**Computed formation energy and Young's modulus for crystals that contain silicon**

The table lists 10 crystals that contain silicon. For each crystal it gives the formation energy and Young's modulus. All values were calculated with PET-OMat-S in UPET. Some of these crystals exist only on paper. Whether all of them can be made is not shown by such calculations.

| crystal | structure | formation energy (eV/atom) | Young's modulus (GPa) |
|---|---|---|---|
| Si2PbC3 | P6_3mc | 0.54 | 261 |
| Si5Sn3 | Pm | 0.19 | 79 |
| Si9C | I-4 | 0.06 | 167 |
| Ti2WSiC4 | P3m1 | 0.04 | 164 |
| Si7Ge | P-43m | 0.01 | 143 |
| Ta2Si3C5 | R3m | −0.05 | 261 |
| Ir3Mo3SiGe2 | P-6 | −0.20 | 232 |
| Co2Ni3Si10 | C2/m | −0.42 | 129 |
| V4Si7Ge | C2 | −0.43 | 303 |
| Ti2NiPtSi2 | Pmn2_1 | −0.91 | 228 |

In this table, the formation energy and the Young's modulus show no clear relation.